The table lists the volume per atom and density of states near the Fermi level of 13 crystals of space group I-4m2, calculated with SCAN in VASP. The mean atomic masses are determined by the formulas, not by the calculations.

\begin{tabular}{lrrr}
\hline
crystal & mean atomic mass (u) & volume per atom (Å³) & DOS within 0.2 eV of the Fermi level (states/eV per atom) \\
\hline
GaPb & 138 & 25.17 & 0.508 \\
Mo3Ge5Sn2 & 89 & 23.51 & 0.730 \\
ZrPtRuSi2 & 89 & 15.27 & 0.334 \\
SiGe & 50 & 16.62 & 0.336 \\
SiSn & 73 & 21.46 & 0.380 \\
Ge5SnPb4 & 131 & 31.19 & 0.163 \\
Ge5Sn2Pb3 & 122 & 30.58 & 0.132 \\
SiPb & 118 & 23.81 & 0.442 \\
In5As2N3 & 77 & 19.95 & 0.093 \\
Si4Ge2SnC3 & 41 & 15.22 & 0.107 \\
ZrNiRuSi2 & 61 & 14.29 & 0.426 \\
Si4Ge2PbC3 & 50 & 15.64 & 0.092 \\
PtSi & 112 & 15.11 & 0.416 \\
\hline
\end{tabular}

There is a general tendency for the mean atomic mass to be higher where the volume per atom is larger. The tendency does not hold for SiGe and PtSi. The volume per atom of SiGe, 16.62 Å³, is larger than that of PtSi, 15.11 Å³, but its mean atomic mass, 50 u, is lower than the 112 u of PtSi. Another exception is SiSn. Its volume per atom of 21.46 Å³ is larger than the 15.27 Å³ of ZrPtRuSi2, yet its mean atomic mass, 73 u, is lower than that of ZrPtRuSi2 (89 u). The mean volume per atom is 17.18 Å³ for the 8 crystals that contain silicon and 26.08 Å³ for all others. Of the crystals listed, Ge5SnPb4 has the largest volume per atom, 31.19 Å³, and ZrNiRuSi2 has the smallest, 14.29 Å³.